## Table of Debye temperature, shear modulus, longitudinal speed of sound and density for crystals of space group Cm that contain oxygen

Listed here are 7 crystals of space group Cm that contain oxygen with their Debye temperature, shear modulus, longitudinal speed of sound and density. The values come from calculations with MACE-MPA-0, run in MACE 0.3.16.

| crystal | elastic Debye temperature (K) | shear modulus (GPa) | longitudinal speed of sound (km/s) | density (g/cm³) |
|---|---|---|---|---|
| NaZrTiBiO6 | 300 | 24 | 4.41 | 4.569 |
| MgZn3Cd3O7 | 315 | 29 | 5.04 | 5.621 |
| MgZnSn2O6 | 324 | 29 | 3.85 | 5.476 |
| Ta2Nb4O15 | 327 | 31 | 4.93 | 5.739 |
| Al2Cd3SnO8 | 376 | 41 | 5.74 | 5.941 |
| MnSiCO | 432 | 33 | 7.38 | 3.873 |
| TaNbAl2O8 | 546 | 73 | 7.17 | 5.101 |

- The Debye temperature and the shear modulus mostly rise together in this table.
- Against the trend, MnSiCO combines a higher Debye temperature than Al2Cd3SnO8 (432 K versus 376 K) with a lower shear modulus (33 GPa versus 41 GPa).
- In this set the shear modulus is highest for TaNbAl2O8 (73 GPa) and lowest for NaZrTiBiO6 (24 GPa).